# Tabulated maximum shift of a host atom, defect formation energy, outward shift of the neighbours and gap between filled and empty levels of point defects in crystals that contain hafnium

This memo reports the maximum shift of a host atom, defect formation energy, outward shift of the neighbours and gap between filled and empty levels of 14 point defects in crystals that contain hafnium. All values were calculated with PBEsol using the unnamed plane-wave code.

| crystal | crystal structure | defect | max. shift of a host atom (Å) | defect formation energy (eV) | mean outward shift of neighbours (Å) | gap between filled and empty levels (eV) |
|---|---|---|---|---|---|---|
| Y2Hf2O7 | C2/m | Hf vacancy, cell of 32 atoms | 0.90 | 17.23 | 0.32 | 0.000 |
| HfSiO4 | F-43m | Hf vacancy, cell of 23 atoms | 0.82 | 18.00 | 0.17 | 0.316 |
| HfTiO4 | Pc | Hf vacancy, cell of 23 atoms | 0.82 | 16.42 | 0.20 | 0.033 |
| HfSi7C8 | Pm | Si-on-C antisite (site 2 of 8), cell of 32 atoms | 0.35 | 3.84 | 0.24 | 0.436 |
| Hf2SiGeO8 | I-4m2 | Hf vacancy (site 2 of 2), cell of 47 atoms | 0.31 | 18.55 | 0.12 | 0.000 |
| Mg2HfGeO6 | R3 | Mg vacancy (site 2 of 2), cell of 39 atoms | 0.27 | 8.86 | 0.11 | 0.000 |
| HfSnO4 | P-42_1m | Hf vacancy, cell of 47 atoms | 0.23 | 17.70 | 0.13 | 0.000 |
| ZrHf2Sn3N8 | P1 | N vacancy (site 5 of 8), cell of 27 atoms | 0.21 | 1.33 | −0.15 | 0.000 |
| HfNiGe | half-Heusler | Ni vacancy, cell of 23 atoms | 0.18 | 1.73 | −0.07 | 0.141 |
| ZrHf3O8 | P-4m2 | Hf vacancy (site 2 of 2), cell of 47 atoms | 0.18 | 16.61 | 0.10 | 0.092 |
| Mg4HfTiO8 | C2/m | O vacancy (next to 1 Hf and 3 Mg), cell of 27 atoms | 0.14 | 6.46 | −0.03 | 0.180 |
| ThHf2O6 | P-31m | O vacancy, cell of 26 atoms | 0.10 | 6.83 | 0.02 | 1.038 |
| ZrHfTeS3 | – | S-on-Te antisite, sheet, cell of 36 atoms | 0.07 | −1.08 | −0.04 | 0.000 |
| HfO2 | Pca2_1 | O vacancy (4-fold site), cell of 23 atoms | 0.07 | 0.89 | −0.01 | 1.346 |

The data indicate that maximum shift of a host atom and defect formation energy tend to increase together. A larger maximum shift of a host atom is mostly accompanied by a higher defect formation energy. One exception is the Si-on-C antisite in HfSi7C8, compared with the Hf vacancy in ZrHf3O8. Although the maximum shift of a host atom of the Si-on-C antisite in HfSi7C8 is larger (0.35 Å against 0.18 Å), its defect formation energy (3.84 eV) is lower than that of the Hf vacancy in ZrHf3O8 (16.61 eV).

A second exception is given by the N vacancy in ZrHf2Sn3N8 and the O vacancy in ThHf2O6. Of the two, the larger maximum shift of a host atom belongs to the N vacancy in ZrHf2Sn3N8 (0.21 Å, against 0.10 Å for the O vacancy in ThHf2O6), while its defect formation energy of 1.33 eV is nonetheless lower than the 6.83 eV of the O vacancy in ThHf2O6. The defect formation energy ranges from −1.08 eV for the S-on-Te antisite in ZrHfTeS3 to 18.55 eV for the Hf vacancy in Hf2SiGeO8. Averaged over the 10 crystals that contain oxygen, the defect formation energy is 12.76 eV. For the others, the average is 1.46 eV.